The 10 point defects in crystals that contain oxygen in the table below were treated with r2SCAN in GPAW, and their calculated defect formation energy and gap between filled and empty levels are listed.

```
crystal     crystal structure                                      defect  defect formation energy (eV)  gap between filled and empty levels (eV)
Ta2O5                    C2/c   O vacancy (site 2 of 3), cell of 27 atoms                          2.36                                       0.6
Al2O3                     R3m   O vacancy (site 1 of 3), cell of 34 atoms                          0.75                                       4.0
Ag2PdO2                  Immm         Ag-on-Pd antisite, cell of 35 atoms                          0.99                                       0.0
Au2O                    Pn-3m                Au vacancy, cell of 23 atoms                         -0.04                                       0.0
Al5HO8                 P6_3mc   O vacancy (site 4 of 4), cell of 27 atoms                          7.26                                       4.4
HfSiGeSnO8              I-4m2   O vacancy (3-fold site), cell of 23 atoms                          3.74                                       1.6
LaTaO4                 P2_1/c   O vacancy (site 1 of 4), cell of 23 atoms                          6.46                                       0.8
Al2SiO5                  Pnma           He interstitial, cell of 33 atoms                          0.97                                       6.2
Mg3In2SiO8                 Cm  In vacancy (site 1 of 2), cell of 27 atoms                          9.59                                       0.1
BaTi2PbO6                Amm2   O vacancy (site 2 of 4), cell of 29 atoms                          5.27                                       0.4
```

The highest defect formation energy in the table is that of the In vacancy in Mg3In2SiO8 (9.59 eV), and the lowest is that of the Au vacancy in Au2O (-0.04 eV). For the crystals in the table, the gap between filled and empty levels and the defect formation energy appear to be unrelated.

In each case the defect carries no charge, and the energy is referenced to exchange of atoms with the pure elements.